The table lists the maximum atomic spin moment and work function of 14 films that contain copper, all calculated with PBEsol in Quantum ESPRESSO 7.5.

| crystal | crystal structure | film | max. spin moment of an atom (μB) | work function (eV) |
|---|---|---|---|---|
| NiCu3Ru(110) | I4mm | 7.1 Å | 0.90 | 4.86 |
| SrCaCuO4(001) | – | 12 Å, Ca at the surface | 0.02 | 4.52 |
| ZrHfCu(001) | – | 11 Å, Hf at the surface | 0.32 | 4.11 |
| CoCu(11-20) | R-3m | 4.9 Å | 1.87 | 4.53 |
| CoNi2CuIr(001) | – | 12 Å, Ir at the surface | 1.75 | 5.47 |
| NiCu2Ag(001) | – | 9 Å, Ni at the surface | 0.06 | 4.85 |
| CoCu5(001) | P2/m | 12.4 Å | 1.49 | 4.99 |
| Ni2Cu(100) | I4/mmm | 3.7 Å | 0.79 | 4.61 |
| CoNi2CuRu(001) | – | 12 Å, Ru at the surface | 1.77 | 5.07 |
| Co2Ni2Cu(001) | – | 12 Å, Co at the surface | 1.92 | 4.55 |
| CoNiCu(100) | C2/m | 18.3 Å | 1.81 | 5.27 |
| AlCoCu(110) | half-Heusler | 7.7 Å | 1.71 | 4.46 |
| Co3CuPd2(11-20) | – | 8 Å, Cu at the surface | 1.95 | 4.58 |
| NiCu(100) | C2/m | 9.9 Å | 0.56 | 4.56 |

The work function spans from 4.11 eV for ZrHfCu(001) to 5.47 eV for CoNi2CuIr(001). In these data, the work function does not follow the maximum atomic spin moment in any clear way.